The work function and density of states near the Fermi level in this table belong to 8 sheets that contain zirconium and result from calculations with PBE in GPAW. Before these calculations, another method, PBE+D3(BJ), relaxed the structures.

| crystal | form | work function (eV) | DOS within 0.2 eV of the Fermi level (states/eV per atom) |
|---|---|---|---|
| ZrSnSe4 | single layer | 5.7 | 0.2 |
| ZrTiSn2Se8 | 2 layers | 5.6 | 0.2 |
| ZrTe2 | parallel, Te over a deeper Te | 4.8 | 0.3 |
| Zr2HfSnTe8 | 2 layers | 5.0 | 0.3 |
| ZrTaS4 | single layer | 5.3 | 0.4 |
| ZrHfNbTe6 | 2 layers | 4.7 | 0.5 |
| ZrMoSe4 | single layer | 5.6 | 0.6 |
| ZrMo2S6 | 2 layers | 6.1 | 0.6 |

The density of states near the Fermi level goes up and down with no clear dependence on the work function. The mean density of states near the Fermi level is 0.2 states/eV per atom for the 3 crystals that contain tin and 0.5 states/eV per atom for the rest.